**Computed maximum atomic spin moment, defect formation energy and gap between filled and empty levels of point defects in crystals that contain oxygen**

Below are the maximum atomic spin moment, defect formation energy and gap between filled and empty levels of 10 point defects in crystals that contain oxygen. These were computed, not measured. We used PBE as run in GPAW 26.7.0.

```
crystal    crystal structure                                                               defect  max. spin moment of an atom (μB)  defect formation energy (eV)  gap between filled and empty levels (eV)
ZnCu2O4             I4_1/amd                                     F interstitial, cell of 29 atoms                              0.26                          0.53                                     0.130
HfTiSi2O8               Cmmm                                     F interstitial, cell of 25 atoms                              0.24                          1.46                                     0.200
Ba2TiO4               I4/mmm                                     H interstitial, cell of 36 atoms                              0.17                          2.38                                     0.816
PdSeO3                     –                                  Se vacancy, sheet, cell of 19 atoms                              0.32                          3.20                                     0.393
Y2TaNbO8                  C2                                    Nb interstitial, cell of 25 atoms                              0.30                          3.40                                     0.248
La2CrAlO6                R-3                                  La-on-Al antisite, cell of 40 atoms                              2.56                          4.07                                     1.492
SiGeO4              P2_12_12                                         Ge vacancy, cell of 23 atoms                              0.34                          9.90                                     0.000
HfSiO4                  Cmmm                                         Si vacancy, cell of 23 atoms                              0.34                         11.58                                     0.000
ScInO3                   R32                                         Sc vacancy, cell of 39 atoms                              0.29                         13.18                                     0.000
WTeO6                    R-3  W vacancy, +1% biaxial strain in the (0001) plane, cell of 31 atoms                              0.52                         17.42                                     0.000
```

We saw a tendency in the table. Where the defect formation energy was higher, the maximum atomic spin moment was mostly larger too. An exception appeared with the Sc vacancy in ScInO3. Its defect formation energy of 13.18 eV exceeded the 4.07 eV of the La-on-Al antisite in La2CrAlO6. Its maximum atomic spin moment of 0.29 μB was nonetheless smaller than that of the La-on-Al antisite in La2CrAlO6, which was 2.56 μB. Of all the crystals, the W vacancy in WTeO6 reached the highest defect formation energy: 17.42 eV. The F interstitial in ZnCu2O4 had the lowest defect formation energy: 0.53 eV.